The table below lists the formation energy and Poisson's ratio of 17 crystals that contain carbon, all of which were calculated with PBEsol in VASP.

| crystal | formation energy (eV/atom) | Poisson's ratio |
|---|---|---|
| Ni6Cu2C (Fm-3m) | −0.0049 | 0.35 |
| V2C (CdI2 type) | −0.5297 | 0.33 |
| Co2C (Pnnm) | 0.0132 | 0.32 |
| CsRb3Pd2C4 (Cm) | 0.0655 | 0.32 |
| GaFe3C (Pm-3m) | −0.1448 | 0.31 |
| Ta2W3CN4 (P-6m2) | −0.5597 | 0.29 |
| Ta6CN2 (P-31m) | −0.9240 | 0.29 |
| Hf4CN (Cmmm) | −1.0495 | 0.27 |
| Na2Mg2CS (P4mm) | −0.2218 | 0.27 |
| Ta2VCN2 (P3m1) | −0.9692 | 0.23 |
| Zr2TaC2N (P-3m1) | −1.2430 | 0.22 |
| GeSn5C6 (P31m) | 0.7006 | 0.22 |
| ZrTa2C3 (Immm) | −0.7837 | 0.21 |
| Hf2GaC (P6_3/mmc) | −0.8302 | 0.21 |
| Si4SnC5 (Imm2) | −0.0146 | 0.19 |
| LiInC (half-Heusler) | 0.4002 | 0.19 |
| LaAl3C3 (P6_3/mmc) | −0.1761 | 0.18 |

No evident connection between the formation energy and the Poisson's ratio can be read from the table. The Poisson's ratio spans a range from 0.18 for LaAl3C3 up to 0.35 for Ni6Cu2C.